# Maximum gap near the Fermi level and maximum atomic spin moment across a set of hydrogen interstitials

This update covers 8 hydrogen interstitials, with the maximum gap near the Fermi level and maximum atomic spin moment of each calculated with WC in SIESTA 5.4.2. All geometries come from an earlier relaxation with PBEsol.

```
crystal   crystal structure                                                                     defect  max. gap near the Fermi level (eV)  max. spin moment of an atom (μB)
Y2O3                   Ia-3                                           H interstitial, cell of 41 atoms                                3.48                              0.19
GaAlN2                 P3m1                                           H interstitial, cell of 37 atoms                                2.46                              0.21
ZnSe                  I-4m2  H interstitial, +1.2% biaxial strain in the (001) plane, cell of 33 atoms                                1.15                              0.32
K2PtF6                P-3m1                                           H interstitial, cell of 28 atoms                                0.94                              0.64
K2MnF4               I4/mmm                                           H interstitial, cell of 29 atoms                                0.61                              4.52
LiMnO2                 Fddd                                           H interstitial, cell of 33 atoms                                0.51                              4.22
GeNi2O4              spinel                                           H interstitial, cell of 29 atoms                                0.43                              1.51
Fe2Se3O9             P6_3/m                                           H interstitial, cell of 29 atoms                                0.25                              3.88
```

The maximum gap near the Fermi level ranges from 0.25 eV for the H interstitial in Fe2Se3O9 up to 3.48 eV for the H interstitial in Y2O3. Where the maximum gap near the Fermi level is larger, the maximum atomic spin moment is usually smaller. A case that breaks the pattern is the H interstitial in K2MnF4 next to the H interstitial in GeNi2O4. Its maximum gap near the Fermi level is larger, 0.61 eV compared with 0.43 eV, and still its maximum atomic spin moment is larger, 4.52 μB compared with 1.51 μB.